### Computed values of band gaps in crystals that contain calcium

VASP 6.6.1 was used with HSE06 to calculate band gaps. The calculations cover 11 crystals that contain calcium. The table below gives the results. Structure relaxation was done in a separate step with PBEsol. The column for mean atomic mass does not come from the calculations. It is derived from the formula of each crystal.

```
crystal              mean atomic mass (u)  band gap (eV)
Ca3ZnO4 (Pm-3m)                      31.2            2.7
Ca2Mg2CdO5 (Immm)                    32.1            3.6
SrCaOsH6 (F-43m)                     36.0            3.9
RbCaHfNbO6 (F-43m)                   49.3            3.9
CaIF (P4/nmm)                        62.0            5.3
CaMg2Sb2 (P-3m1)                     66.4            1.3
Sr4Ca4Ge3Sn (Pm)                     70.6            0.8
Sr2Ca2GeSn (Pmn2_1)                  74.5            0.7
Ca2AuAs (Heusler)                    88.0            0.4
Ba2CaBiN (P4/mmm)                   107.5            0.2
CaMn2Bi2 (P-3m1)                    113.6            0.0
```

The data show an inverse tendency. A higher mean atomic mass generally comes with a smaller band gap. CaIF and Ca3ZnO4 are an example of an exception. Although the mean atomic mass of CaIF is higher, at 62.0 u against 31.2 u, its band gap is larger, at 5.3 eV against 2.7 eV. Averaged over the 3 crystals that contain oxygen, the band gap is 3.4 eV. Averaged over the others, it is 1.6 eV. The largest band gap in the table is that of CaIF, 5.3 eV. The smallest is that of CaMn2Bi2, 0.0 eV. Not all of these crystals are known to be makeable. Some exist only on paper, and calculations of this kind do not settle the question.